The following lattice parameter b and lattice parameter c of 11 crystals of space group F222 were calculated with Quantum ESPRESSO at the PBE level.

```
crystal      b (Å)   c (Å)
Cd2CuAuPb2  10.119  10.219
HfTiSi2Ge2   8.627   8.914
TiVGe4       8.550   8.730
Cd2AuPtPb2   9.894  10.124
NbAl4Mo      8.430   9.123
TiMoSi4      8.286   8.562
TiTaGe4      8.699   8.868
TaSiGe       8.785   8.707
TiTaSi4      8.338   8.620
TiNbGe4      8.706   8.886
Cd2AgAuPb2  10.136  10.244
```

As a rule, though not strictly, lattice parameters b and lattice parameters c rise together in this table. Compare TaSiGe with NbAl4Mo: the lattice parameter b is 8.785 Å against 8.430 Å, while the lattice parameter c is 8.707 Å against 9.123 Å, so the lattice parameter c of TaSiGe is smaller despite its larger lattice parameter b. For the 3 crystals that contain lead, the mean lattice parameter b comes to 10.050 Å, while the other crystals give 8.553 Å.